**Films that contain cobalt, calculated net spin moment per atom and density of states near the Fermi level**

Listed here are 9 films that contain cobalt and their net spin moment per atom and density of states near the Fermi level, each value calculated by SIESTA 5.4.2 with LDA. Geometries come from an earlier relaxation with PBE.

\begin{tabular}{lrrrr}
\hline
crystal & crystal structure & film & net moment per atom (μB) & DOS within 0.2 eV of the Fermi level (states/eV per atom) \\
\hline
FeCo(100) & Cmmm & 9.9 Å & 2.24 & 1.185 \\
Fe2CoNi(010) & Cm & 6.3 Å & 1.98 & 1.122 \\
Co3Ir2(001) & Immm & 6.5 Å & 1.14 & 1.805 \\
CoRh(110) & P4/mmm & 3.8 Å & 0.95 & 1.954 \\
Co2B(101) & I4/mcm & 6.5 Å & 0.67 & 1.315 \\
Al6CoIr5(010) & Cmmm & 6.4 Å & 0.00 & 0.621 \\
Al2CoNi(110) & P4/mmm & 6.1 Å & 0.00 & 0.626 \\
BaCo2As2(101) & I4/mmm & 7.6 Å & 0.00 & 0.578 \\
CoRuSi2(100) & P2\_1 & 9.2 Å & 0.00 & 0.510 \\
\hline
\end{tabular}

The highest density of states near the Fermi level belongs to CoRh(110) (1.954 states/eV per atom), the lowest density of states near the Fermi level to CoRuSi2(100) (0.510 states/eV per atom). A larger net spin moment per atom generally goes with a higher density of states near the Fermi level here, though not in every case.

One exception: the net spin moment per atom of FeCo(100) is larger than that of CoRh(110), 2.24 μB against 0.95 μB, yet its density of states near the Fermi level, 1.185 states/eV per atom, is lower than 1.954 states/eV per atom. The same holds for Fe2CoNi(010) and Co2B(101), with 1.98 μB and 0.67 μB for net spin moment per atom, and 1.122 states/eV per atom and 1.315 states/eV per atom for density of states near the Fermi level. So Fe2CoNi(010) combines the larger net spin moment per atom with the lower density of states near the Fermi level.